**Calculated density, volume per atom and formation energy of crystals of space group R3m that contain selenium**

Calculations with PET-MAD-S 1.6+D3(BJ) in UPET 0.3.1 gave the density, volume per atom and formation energy of the 12 crystals of space group R3m that contain selenium shown below.

| crystal | density (g/cm³) | volume per atom (Å³) | formation energy (eV/atom) |
|---|---|---|---|
| BiAsTe2Se | 6.9 | 29.6 | -0.1868 |
| Mo2TeSe2S | 6.7 | 21.0 | -0.6865 |
| BiSb3Te3Se3 | 6.5 | 30.3 | -0.2553 |
| Cd4Te3Se | 5.7 | 33.0 | -0.5801 |
| Cd2TeSe | 5.7 | 31.4 | -0.6244 |
| InSe | 5.5 | 29.2 | -0.6709 |
| In4TeSe2S | 5.4 | 29.9 | -0.6169 |
| MgZn6Se7 | 5.0 | 22.8 | -0.9392 |
| Ga4TeSe2S | 5.0 | 24.9 | -0.6261 |
| Ga2SeS | 4.6 | 22.8 | -0.7565 |
| Al4TeSe2S | 3.5 | 25.4 | -0.7351 |
| Mg2Zn2SeS3 | 3.4 | 21.5 | -1.3296 |

A higher formation energy generally goes with a higher density. Compare In4TeSe2S and Mo2TeSe2S. The formation energy is higher for In4TeSe2S (-0.6169 eV/atom) than for Mo2TeSe2S (-0.6865 eV/atom), while the density is lower for In4TeSe2S (5.4 g/cm³) than for Mo2TeSe2S (6.7 g/cm³). Al4TeSe2S and MgZn6Se7 form a further exception. Although Al4TeSe2S has a higher formation energy (-0.7351 eV/atom, compared with -0.9392 eV/atom for MgZn6Se7), its density is lower: 3.5 g/cm³, compared with 5.0 g/cm³.